**Crystals of space group Pmm2 that contain nitrogen: volume per atom and density**

I ran GFN1-xTB calculations in tblite for 16 crystals of space group Pmm2 that contain nitrogen. The table gives their volume per atom and density. Unlike the other columns, the mean atomic mass is fixed by the formula.

\begin{tabular}{lrrr}
\hline
crystal & volume per atom (Å³) & density (g/cm³) & mean atomic mass (u) \\
\hline
In6As4PN & 25.30 & 5.7 & 86.1 \\
In4AsN3 & 19.11 & 6.3 & 72.0 \\
Ga2In2AsN3 & 16.79 & 6.0 & 60.8 \\
Al2In2P3N & 21.13 & 3.8 & 48.8 \\
HfTi3C2N2 & 9.92 & 7.8 & 46.8 \\
Al6As4PN & 19.63 & 3.6 & 42.2 \\
Al3Ga3P5N & 20.33 & 3.1 & 38.2 \\
B4As3N & 11.21 & 5.2 & 35.3 \\
B4As2PN & 14.45 & 3.4 & 29.8 \\
B3SbN4 & 13.37 & 3.3 & 26.3 \\
InB7P4N4 & 12.51 & 3.1 & 23.2 \\
GaB7P4N4 & 12.81 & 2.6 & 20.3 \\
B4AsN3 & 7.64 & 4.4 & 20.0 \\
AlB7P4N4 & 12.69 & 2.3 & 17.7 \\
B2PN & 12.38 & 2.2 & 16.7 \\
AlB3PN3 & 11.73 & 2.3 & 16.6 \\
\hline
\end{tabular}

Crystals with a larger volume per atom mostly have a higher mean atomic mass as well. It is a tendency, not a strict rule. GaB7P4N4 and HfTi3C2N2 go against this. GaB7P4N4 has the larger volume per atom, 12.81 Å³ against 9.92 Å³. Yet its mean atomic mass is lower, 20.3 u against 46.8 u. In6As4PN comes out with the largest volume per atom, 25.30 Å³. At the other end is B4AsN3, with 7.64 Å³.

Whether every crystal here can be made is a separate question. These calculations do not answer it, and some of the crystals exist only on paper.